### Elemental crystals: entropy at 298 K and transverse speed of sound

The entropy at 298 K and transverse speed of sound shown for the following 13 elemental crystals were obtained by calculation, with PET-OMAD-S as the method and UPET as the code.

| crystal | entropy at 298 K (J/(K·mol of atoms)) | transverse speed of sound (km/s) |
|---|---|---|
| Nb (Fd-3m) | 38 | 1.72 |
| Cu (R-3m) | 32 | 2.38 |
| Re (hcp) | 38 | 2.48 |
| Hf (fcc) | 51 | 1.48 |
| Cr (bcc) | 23 | 3.46 |
| Pb (fcc) | 65 | 0.84 |
| Ti (P6/mmm) | 30 | 3.27 |
| P (R-3m) | 21 | 4.70 |
| Sb (R-3m) | 45 | 1.92 |
| Tc (hcp) | 32 | 2.98 |
| Ge (P6_3/mmc) | 33 | 2.81 |
| Ag (hcp) | 42 | 1.95 |
| Ag (P6_3/mmc) | 41 | 2.03 |

The entropy at 298 K is highest for Pb and lowest for P, with values of 65 J/(K·mol of atoms) and 21 J/(K·mol of atoms). Crystals with a higher transverse speed of sound tend to have a lower entropy at 298 K. Compare Ag (hcp) with Nb: the transverse speed of sound is 1.95 km/s for Ag (hcp) and 1.72 km/s for Nb, so Ag (hcp) has the higher transverse speed of sound. Its entropy at 298 K, however, is higher, 42 J/(K·mol of atoms) against 38 J/(K·mol of atoms).